### The minimum direct gap and ionisation energy of films with (110) faces

For 7 films with (110) faces, the minimum direct gap and ionisation energy were calculated with r2SCAN using the unnamed plane-wave code, and the results are gathered in the following table.

| crystal | crystal structure | film | minimum direct gap (eV) | ionisation energy (eV) |
|---|---|---|---|---|
| BeSe(110) | zinc blende | 9.2 Å | 3.43 | 6.3 |
| AlN(110) | zinc blende | 13.9 Å | 3.43 | 5.8 |
| HgCdSe2(110) | Pmn2_1 | 11.4 Å | 1.01 | 5.7 |
| InP(110) | zinc blende | 4.2 Å | 2.21 | 5.6 |
| In2PN(110) | – | 8 Å, N at the surface | 0.39 | 5.0 |
| CuI(110) | zinc blende | 10.5 Å | 2.02 | 4.8 |
| LaNiBi(110) | half-Heusler | 9.4 Å | 0.51 | 3.4 |

AlN(110) and HgCdSe2(110) have nearly the same ionisation energy, 5.8 eV and 5.7 eV, yet their values of minimum direct gap differ clearly, at 3.43 eV and 1.01 eV. As a rough tendency, rather than a strict rule, the minimum direct gap is larger for those crystals whose ionisation energy is higher. An exception can be seen in HgCdSe2(110) compared with InP(110), since HgCdSe2(110) has a higher ionisation energy (5.7 eV as opposed to 5.6 eV) but a smaller minimum direct gap (1.01 eV as opposed to 2.21 eV).